**Band gaps in a set of crystals that contain indium**

For 12 crystals that contain indium, the band gaps given below were calculated with PBE using SIESTA. Each crystal structure had been relaxed with PBEsol beforehand. The mean atomic mass was obtained from the chemical formula rather than from the calculations.

| crystal | structure | band gap (eV) | mean atomic mass (u) |
|---|---|---|---|
| ScGa2InO6 | P-3m1 | 2.173 | 39.5 |
| Al2InN3 | Cm | 2.116 | 35.1 |
| Al2Ga3InN6 | P3m1 | 1.149 | 38.5 |
| AlIn2N3 | Cmc2_1 | 1.143 | 49.8 |
| YSc2InN4 | R3m | 0.735 | 43.7 |
| Sc3AlIn2N6 | P3m1 | 0.669 | 39.6 |
| ScInN2 | P4/mmm | 0.641 | 46.9 |
| In5As2P3 | R3m | 0.307 | 81.7 |
| In3AsPN | P3m1 | 0.000 | 77.4 |
| In2SbN | P-4m2 | 0.000 | 91.4 |
| LiLaGa3In3 | P-4m2 | 0.000 | 87.4 |
| GaInSbAs | I2_12_12_1 | 0.000 | 95.3 |

ScGa2InO6 and Sc3AlIn2N6 have nearly the same mean atomic mass, 39.5 u and 39.6 u, but clearly different band gaps, 2.173 eV and 0.669 eV. Crystals with a higher mean atomic mass mostly have a smaller band gap. The tendency does not hold for AlIn2N3 and Sc3AlIn2N6. Although AlIn2N3 has the higher mean atomic mass, 49.8 u compared with 39.6 u, its band gap of 1.143 eV is larger than the 0.669 eV of Sc3AlIn2N6. The 3 crystals that contain arsenic have a mean band gap of 0.102 eV, the others one of 0.958 eV.